# Results on band gap on the k-point mesh and net spin moment per atom for crystals that contain rubidium

Calculations with VASP 6.6.1 at the PBE+U level have now been completed for 6 crystals that contain rubidium, and the table gives their band gap on the k-point mesh and net spin moment per atom. Gaps under 0.1 eV are given as zero. Unlike the other columns, the mean atomic mass comes from the formula and not from the calculations.

```
crystal     structure  mean atomic mass (u)  gap on the k-point mesh (eV)  net moment per atom (μB)
RbCrAgO3         Pnma                 48.89                           0.7                      0.33
RbTaMn3O9       P-6c2                 41.09                           0.4                      0.64
CsRbFe2F8      P4/nmm                 40.17                           3.6                      0.00
Rb2K2Mn3O5        P-1                 41.16                           1.1                      0.00
RbK3VO4           P-1                 35.30                           1.0                      0.11
Rb2CaCoF6      P4/mmm                 38.39                           3.1                      0.00
```

Where the band gap on the k-point mesh is larger, the net spin moment per atom is usually smaller.